Table of transverse speed of sound and shear modulus for crystals of the NiAs type that contain nitrogen

This table gives 6 crystals of the NiAs type that contain nitrogen with their transverse speed of sound and shear modulus, calculated in MACE 0.3.16 with MACE-MPA-0.

| crystal | transverse speed of sound (km/s) | shear modulus (GPa) |
|---|---|---|
| AlN | 7.572 | 232.0 |
| ZrN | 4.388 | 137.0 |
| MoN | 2.605 | 60.2 |
| PaN | 1.933 | 49.0 |
| TiN | 5.769 | 181.3 |
| TaN | 3.345 | 168.2 |

Transverse speed of sound tends to be higher where shear modulus is higher. Compare TaN and ZrN. TaN has a higher shear modulus (168.2 GPa vs 137.0 GPa), but its transverse speed of sound is lower: 3.345 km/s vs 4.388 km/s. AlN has the highest transverse speed of sound at 7.572 km/s. PaN has the lowest transverse speed of sound at 1.933 km/s.